**Overview of the calculated electron affinity, ionisation energy and band gap of single layers**

Listed below are the electron affinity, ionisation energy and band gap of 15 single layers, as calculated with PBE in CP2K 2026.2.

| crystal | electron affinity (eV) | ionisation energy (eV) | band gap (eV) |
|---|---|---|---|
| BiSb3Te2Se2S2 | 4.9 | 5.78 | 0.924 |
| Ge2TeSe | 3.6 | 4.59 | 0.987 |
| HgGeI4 | 5.0 | 6.17 | 1.123 |
| MgZnO2 | 3.6 | 4.90 | 1.319 |
| W3Te2S4 | 3.5 | 5.00 | 1.478 |
| Sn2Pb2S3O | 2.5 | 4.27 | 1.749 |
| NaAlI4 | 4.2 | 5.99 | 1.836 |
| CrPO4 | 5.5 | 7.43 | 1.884 |
| Sn3S2O4 | 5.4 | 7.79 | 2.387 |
| SrCdBr4 | 4.2 | 7.32 | 3.152 |
| TiO2 | 4.6 | 8.00 | 3.439 |
| CdF2 | 5.1 | 8.91 | 3.832 |
| CaHI | 3.0 | 6.83 | 3.848 |
| CaHCl | 2.7 | 6.82 | 4.127 |
| CaHBr | 2.8 | 7.31 | 4.472 |

In most cases, the band gap is larger where the ionisation energy is higher. Counter to the trend, Sn3S2O4 shows a band gap of 2.387 eV, which is smaller than the 4.127 eV found for CaHCl, even though Sn3S2O4 has the higher ionisation energy (7.79 eV against 6.82 eV). The highest ionisation energy in the table is found for CdF2 (8.91 eV), and the lowest ionisation energy for Sn2Pb2S3O (4.27 eV). The 3 crystals that contain tellurium have a mean ionisation energy of 5.12 eV, compared with 6.81 eV for the remaining crystals. For CrPO4 and CaHBr, the ionisation energy is almost identical (7.43 eV against 7.31 eV), whereas the band gap differs clearly (1.884 eV against 4.472 eV).